# Films with (001) faces and their calculated band gap, ionisation energy and electron affinity

In a series of GPAW calculations with WC, the band gap, ionisation energy and electron affinity were determined for 9 films with (001) faces, and the table summarizes the outcome. All calculations start from crystal structures that had been relaxed beforehand with PBEsol.

\begin{tabular}{lrrrrr}
\hline
crystal & crystal structure & film & band gap (eV) & ionisation energy (eV) & electron affinity (eV) \\
\hline
GaCl2(001) & Pnna & 4.7 Å & 4.17 & 6.664 & 2.5 \\
ZnO(001) & rock salt & 8.5 Å & 0.80 & 5.208 & 4.4 \\
AgAsO2(001) & C2 & 12.6 Å & 2.24 & 5.165 & 2.9 \\
Si(001) & diamond & 9.5 Å, H-capped & 1.27 & 5.013 & 3.7 \\
Mg2PbSe3(001) & – & 9 Å, Mg at the surface & 0.30 & 4.992 & 4.7 \\
MgZnO2(001) & – & 11 Å, Zn at the surface & 1.43 & 4.532 & 3.1 \\
PbSe(001) & – & 9 Å, Pb at the surface & 0.65 & 4.431 & 3.8 \\
Sn2PbSe3(001) & – & 9 Å, Sn at the surface & 0.23 & 4.327 & 4.1 \\
MnF2(001) & rutile & 9.9 Å & 1.18 & 4.178 & 3.0 \\
\hline
\end{tabular}

On the whole, the electron affinity is smaller where the band gap is larger, even if not every pair of crystals follows this pattern. An exception to the trend appears when ZnO(001) is compared with PbSe(001). The band gap of ZnO(001), 0.80 eV, is larger than that of PbSe(001), 0.65 eV, and still its electron affinity is larger, 4.4 eV against 3.8 eV. At the upper end of the electron affinity values stands Mg2PbSe3(001) with 4.7 eV, and at the lower end stands GaCl2(001) with 2.5 eV.